Crystals that contain aluminium, calculated mean nearest-neighbour distances

The mean nearest-neighbour distances of 7 crystals that contain aluminium were calculated with EAM in LAMMPS and are listed below. Mean atomic mass: taken from the formula, not from the calculations.

```json
[
  {"crystal": "Al5Co2 (P6_3/mmc)", "mean atomic mass (u)": 36.1, "mean nearest-neighbour distance (Å)": 2.38},
  {"crystal": "AlCo3 (Cu3Au type)", "mean atomic mass (u)": 50.9, "mean nearest-neighbour distance (Å)": 2.40},
  {"crystal": "AlNiCu3 (Cm)", "mean atomic mass (u)": 55.3, "mean nearest-neighbour distance (Å)": 2.55},
  {"crystal": "AlCu3 (P2_1/m)", "mean atomic mass (u)": 54.4, "mean nearest-neighbour distance (Å)": 2.55},
  {"crystal": "AlNiAg3 (Cm)", "mean atomic mass (u)": 81.9, "mean nearest-neighbour distance (Å)": 2.76},
  {"crystal": "Ta3Al (P6_3/mmc)", "mean atomic mass (u)": 142.5, "mean nearest-neighbour distance (Å)": 2.84},
  {"crystal": "Al6AgAu (P4/mmm)", "mean atomic mass (u)": 58.3, "mean nearest-neighbour distance (Å)": 2.86}
]
```

Mean nearest-neighbour distance and mean atomic mass mostly rise together: a larger mean nearest-neighbour distance usually means a higher mean atomic mass. An exception: the mean nearest-neighbour distance of Al6AgAu is larger than that of AlNiAg3 (2.86 Å against 2.76 Å), but its mean atomic mass is lower (58.3 u against 81.9 u). The mean nearest-neighbour distance is largest for Al6AgAu (2.86 Å) and smallest for Al5Co2 (2.38 Å).